Calculated elastic constant C44, elastic constant C12 and volume per atom of crystals that contain strontium

The elastic constant C44, elastic constant C12 and volume per atom of 10 crystals that contain strontium were calculated with rigid-ion Morse in LAMMPS and are tabulated below.

\begin{tabular}{lrrr}
\hline
crystal & C44 (GPa) & C12 (GPa) & volume per atom (Å³) \\
\hline
BaSrTi2O6 (P4/mmm) & 126.46 & 131.0 & 12.45 \\
BaSrZrSnO6 (P4/mmm) & 82.52 & 85.2 & 14.19 \\
SrCaO2 (P-6m2) & 43.31 & 65.8 & 15.34 \\
SrCaSn2O6 (P4/mmm) & 83.06 & 86.6 & 13.20 \\
BaSr2Zr3O9 (P4/mmm) & 74.28 & 76.5 & 14.51 \\
Sr3ZrTi2O9 (P4/mmm) & 99.68 & 96.4 & 12.94 \\
Sr3TiSnO7 (I4mm) & 57.43 & 76.0 & 13.79 \\
Sr3Zr2SnO9 (P4/mmm) & 76.47 & 76.1 & 14.10 \\
Sr3Ti2SnO9 (P-3m1) & 85.92 & 102.7 & 12.51 \\
BaSrTi2O6 (Fm-3m) & 128.31 & 128.3 & 12.46 \\
\hline
\end{tabular}

Crystals with a higher elastic constant C12 generally have a higher elastic constant C44. BaSrTi2O6 (P4/mmm) departs from this: its elastic constant C12 is higher than that of BaSrTi2O6 (Fm-3m) (131.0 GPa against 128.3 GPa), yet its elastic constant C44 is lower (126.46 GPa against 128.31 GPa). Averaged over the 4 crystals that contain barium, the elastic constant C44 is 102.89 GPa, compared with 74.31 GPa for the rest. SrCaO2 has the lowest elastic constant C44 (43.31 GPa), and BaSrTi2O6 (Fm-3m) the highest (128.31 GPa).